Using VASP with rev-vdW-DF2, the effective electron mass and minimum direct gap were calculated for 11 crystals that contain sulfur. The table below shows what came out. These calculations did not relax the structures themselves. The structures had already been relaxed with PBEsol. Unlike the other columns, the mean atomic mass needs no calculation of this kind. We can work it out from the formula alone.

```
crystal      structure  electron mass (mₑ)  minimum direct gap (eV)  mean atomic mass (u)
Li2H6SeSO10         P1                 0.9                    4.056                 14.55
Na2H6SeSO10         P1                 0.9                    4.003                 16.15
Ag2H6SeSO10         P1                 0.6                    1.602                 24.64
Ga2S3               Cc                 0.2                    1.782                 47.13
ZnS           wurtzite                 0.2                    2.203                 48.72
Nb2S5             Pmmn                 0.6                    0.836                 49.44
K2Hg3Ge2S8          C2                 0.4                    1.990                 72.11
Li2HgSnSe3S         Cm                 0.1                    0.893                 75.27
Na2HgSnSe3S         Cm                 0.1                    0.634                 79.28
ZnPbS2             R3m                 0.5                    1.555                 84.17
K2Hg3Pb2S8          C2                 0.5                    1.170                 90.06
```

There is a tendency in the table: where the minimum direct gap is larger, the mean atomic mass is usually lower. It is a tendency, not a strict law, so some crystals may not follow it. ZnPbS2 does not follow this pattern. Its minimum direct gap of 1.555 eV is larger than the 0.836 eV of Nb2S5, yet its mean atomic mass, 84.17 u, is higher than that of Nb2S5 (49.44 u). Likewise, ZnS and Ag2H6SeSO10 do not fit the tendency. The minimum direct gap of ZnS (2.203 eV) is larger than that of Ag2H6SeSO10 (1.602 eV), while the mean atomic mass of ZnS (48.72 u) is higher than the mean atomic mass of Ag2H6SeSO10 (24.64 u). If we pick out the 3 crystals that contain oxygen, their mean minimum direct gap comes to 3.220 eV. The others have a mean minimum direct gap of 1.383 eV.